We calculated the ionisation energy, minimum direct gap and mean nearest-neighbour distance of 13 films with (10-10) faces with LDA, using GPAW, and collect the results in the table below.

| crystal | crystal structure | film | ionisation energy (eV) | minimum direct gap (eV) | mean nearest-neighbour distance (Å) |
|---|---|---|---|---|---|
| GeS2(10-10) | P3_221 | 11.5 Å | 6.3 | 1.828 | 2.212 |
| GaAs(10-10) | wurtzite | 3.4 Å | 5.5 | 1.897 | 2.395 |
| AlN(10-10) | wurtzite | 10.7 Å | 5.9 | 2.818 | 1.830 |
| CdSe(10-10) | wurtzite | 7.4 Å | 5.8 | 1.221 | 2.534 |
| Cs2ZrF6(10-10) | P-3m1 | 10.7 Å | 7.6 | 6.844 | 2.192 |
| Cd3Te2Se(10-10) | – | 12 Å, Se at the surface | 5.7 | 1.038 | 2.663 |
| Cd3Se2S(10-10) | – | 11 Å, S at the surface | 6.0 | 1.147 | 2.499 |
| Al4As3P(10-10) | – | 14 Å, P at the surface | 5.6 | 1.652 | 2.378 |
| Cd3TeSe2(10-10) | – | 11 Å, Te at the surface | 5.2 | 0.663 | 2.601 |
| Al4As3N(10-10) | – | 14 Å, N at the surface | 4.9 | 0.959 | 2.236 |
| InP(10-10) | wurtzite | 3.6 Å | 5.4 | 1.710 | 2.457 |
| AlP(10-10) | wurtzite | 10.0 Å | 5.8 | 1.830 | 2.308 |
| Cd3Te2S(10-10) | – | 12 Å, S at the surface | 5.7 | 0.912 | 2.613 |

In general, the minimum direct gap decreases as the mean nearest-neighbour distance increases, so that a larger mean nearest-neighbour distance mostly goes with a smaller minimum direct gap. For InP(10-10) and Al4As3N(10-10) the trend is reversed: InP(10-10) has the larger mean nearest-neighbour distance of the two (2.457 Å against 2.236 Å), while its minimum direct gap is larger (1.710 eV against 0.959 eV). Another deviation is found when GaAs(10-10) is compared with GeS2(10-10). The larger mean nearest-neighbour distance belongs to GaAs(10-10) (2.395 Å, compared with 2.212 Å for GeS2(10-10)), but the minimum direct gap of GaAs(10-10), 1.897 eV, is larger than that of GeS2(10-10), 1.828 eV. Although the mean nearest-neighbour distance is almost identical for GeS2(10-10) (2.212 Å) and Cs2ZrF6(10-10) (2.192 Å), the minimum direct gap differs markedly, at 1.828 eV and 6.844 eV, respectively.